Below are the Poisson's ratio and Young's modulus of 9 crystals that contain sulfur. They come from SevenNet-l3i5+D3(BJ) calculations in SevenNet 0.13.0.

```
crystal             Poisson's ratio  Young's modulus (GPa)
S3Cl2 (P2_1/c)               0.2735                     20
GeSnSe2S2 (P1)               0.2422                     21
BiSb2AsTe4S2 (Cm)            0.3015                     32
In4Se3S (Pm)                 0.3182                     32
CeZrS2O2 (R3m)               0.3394                     45
TiSnSe2S2 (P3m1)             0.3026                     48
Li2Ga2SeS3 (C2)              0.3198                     50
WMo3Te2SeS5 (Pm)             0.3433                     55
Ca4Al6SO12 (I-43m)           0.3558                     80
```

The highest Poisson's ratio in the table belongs to Ca4Al6SO12 (0.3558). The lowest Poisson's ratio belongs to GeSnSe2S2 (0.2422). Young's modulus and Poisson's ratio mostly rise together. A higher Young's modulus usually comes with a higher Poisson's ratio. An exception is GeSnSe2S2. Its Young's modulus of 21 GPa is higher than the 20 GPa of S3Cl2. Its Poisson's ratio of 0.2422 is lower than the 0.2735 of S3Cl2.